Computed minimum direct gap, effective hole mass and effective electron mass for crystals that contain zinc

The following table summarizes the minimum direct gap, effective hole mass and effective electron mass calculated for 9 crystals that contain zinc, where every calculation used r2SCAN in the unnamed plane-wave code. The crystal structures used in these calculations had previously been relaxed at the PBE level.

```
crystal,structure,minimum direct gap (eV),hole mass (mₑ),electron mass (mₑ)
Mg2Zn2Si4P3N5,P1,2.261,1.8,0.582
ZnRh2O4,spinel,1.326,2.2,0.542
Sc2Zn2CdO6,R3m,1.608,1.0,0.423
Mg4ZnO5,R-3m,3.966,1.2,0.393
Zn2Al2CdO6,R3m,1.062,1.5,0.340
Zn2Ga2CdO6,R3m,0.747,1.2,0.192
MgZnCd2O4,P3m1,0.790,0.5,0.173
Zn2In2CdO6,R3m,0.803,1.3,0.161
Zn3CdHgSe5,Imm2,0.836,0.2,0.082
```

- In general, a larger effective electron mass goes along with a larger minimum direct gap in this set.
- This trend does not hold for every pair, however. Of Zn2Ga2CdO6 and Zn3CdHgSe5, Zn2Ga2CdO6 has the larger effective electron mass (0.192 mₑ against 0.082 mₑ), yet its minimum direct gap (0.747 eV) is smaller than that of Zn3CdHgSe5 (0.836 eV).
- An additional exception appears for ZnRh2O4 and Mg4ZnO5, where the larger effective electron mass belongs to ZnRh2O4 (0.542 mₑ, as opposed to 0.393 mₑ) even though the minimum direct gap of ZnRh2O4 is smaller (1.326 eV compared with 3.966 eV).
- The minimum direct gap is largest for Mg4ZnO5 (3.966 eV) and smallest for Zn2Ga2CdO6 (0.747 eV).

Calculations of this kind do not show whether all of these crystals can be made, and some of them exist only on paper.